**Crystals that contain sulfur: calculated density, bulk modulus and Poisson's ratio**

Listed below are 10 crystals that contain sulfur together with their density, bulk modulus and Poisson's ratio, as calculated with PET-OMAD-S in UPET. Unlike the other columns, the mean atomic mass is not calculated but read off from the formula.

```
crystal            density (g/cm³)  bulk modulus (GPa)  Poisson's ratio  mean atomic mass (u)
MgZn4HgSe2S4 (Cm)            4.926               64.08           0.3376                  64.4
Y4PS3 (Pm-3m)                4.833               91.20           0.2845                  60.3
Pt5S4 (P2_1/c)              12.392              164.60           0.3398                 122.6
Mg2Zn4Te3S3 (Cm)             4.408               52.66           0.3282                  65.8
K2Bi4S7 (C2/c)               5.137               20.20           0.3224                  87.6
ZnHgS2 (P3m1)                6.203               64.91           0.3473                  82.5
Pt4TeS3 (I-42m)             10.289              114.05           0.4165                 125.5
ZrS2 (P2_1/c)                4.343               60.16           0.2515                  51.8
TiSn3Te3SeS4 (Cm)            5.307               31.76           0.2804                  82.8
MgS (NiAs type)              2.674               66.97           0.2387                  28.2
```

There is a general tendency for the Poisson's ratio to be higher where the density is higher. Compare TiSn3Te3SeS4 with Mg2Zn4Te3S3. Although TiSn3Te3SeS4 has the higher density (5.307 g/cm³ versus 4.408 g/cm³), its Poisson's ratio of 0.2804 is lower than that of Mg2Zn4Te3S3, which is 0.3282. The Poisson's ratio is highest for Pt4TeS3 (0.4165) and lowest for MgS (0.2387). With a density of 4.408 g/cm³ for Mg2Zn4Te3S3 and 4.343 g/cm³ for ZrS2, the two crystals are close in this respect, but their Poisson's ratio values of 0.3282 and 0.2515 are clearly apart.